In the table below, 12 crystals that contain tungsten are listed together with their densities, which were calculated with PBEsol using VASP. Unlike the other columns, the mean atomic mass was not calculated but derived from the formula.

| crystal | structure | density (g/cm³) | mean atomic mass (u) |
|---|---|---|---|
| Co2Ni2WSi7 | R3m | 6.5 | 51.3 |
| WMoO5 | Cmmm | 4.8 | 51.4 |
| WMoO4 | P2_1/c | 8.7 | 57.3 |
| TiWCO | R3m | 10.4 | 64.9 |
| CoWSi2Ge2 | P4/mmm | 9.2 | 74.0 |
| NbWAsC | Pmma | 10.8 | 90.9 |
| Ta3WC4 | R-3m | 14.9 | 96.8 |
| TaWN2 | Pmm2 | 15.7 | 98.2 |
| Rh3W | P6_3/mmc | 14.7 | 123.1 |
| NbW | Cmme | 13.9 | 138.4 |
| NbW4 | I4/mmm | 17.2 | 165.7 |
| PtW | P4/mmm | 20.8 | 189.5 |

As a rule, the crystals with the higher density are also those with the higher mean atomic mass. This does not hold for Ta3WC4 and NbW. The density of Ta3WC4 is higher (14.9 g/cm³ against 13.9 g/cm³), but its mean atomic mass is lower (96.8 u against 138.4 u). Heavier atoms would by themselves give NbW the higher density. The volume per atom of NbW, 16.47 Å³, is however sufficiently above that of Ta3WC4, 10.78 Å³, that NbW is the less dense crystal, as follows from density being mean atomic mass divided by volume per atom. Averaged over the 3 crystals that contain oxygen, the density is 8.0 g/cm³, and averaged over the others, 13.7 g/cm³. PtW is found to have the highest density in the table (20.8 g/cm³), while WMoO5 has the lowest (4.8 g/cm³).